Below are the calculated densities of states near the Fermi level of 14 crystals of space group P3m1. The calculations used LDA as implemented in SIESTA. The calculations start from structures that had previously been relaxed with PBEsol. The mean atomic mass in the table comes from the formula of each crystal rather than from the calculations.

```
crystal     mean atomic mass (u)  DOS within 0.2 eV of the Fermi level (states/eV per atom)
Ti3Al2MoN2                 40.19                                                       0.44
ZrSi3Ge2C2                 43.10                                                       0.34
InBP2                      46.89                                                       0.14
TiNb3Al2C2                 50.57                                                       0.38
Zr3Al2MoN2                 56.45                                                       0.38
Ge3C                       57.48                                                       0.12
Si5Pb                      57.94                                                       0.16
Si3Ge2Sn                   58.04                                                       0.08
ZrVSnC                     68.22                                                       1.14
Hf3Al2MoN2                 89.17                                                       0.33
NbWC                       96.25                                                       0.36
PtTeS                     118.25                                                       0.28
HfWC                      124.78                                                       0.38
AgAuPd2Sn2                125.85                                                       0.33
```

Of all the entries, ZrVSnC reaches the highest density of states near the Fermi level and Si3Ge2Sn the lowest, with 1.14 states/eV per atom and 0.08 states/eV per atom respectively. Within this set, there is no evident tendency linking density of states near the Fermi level with mean atomic mass.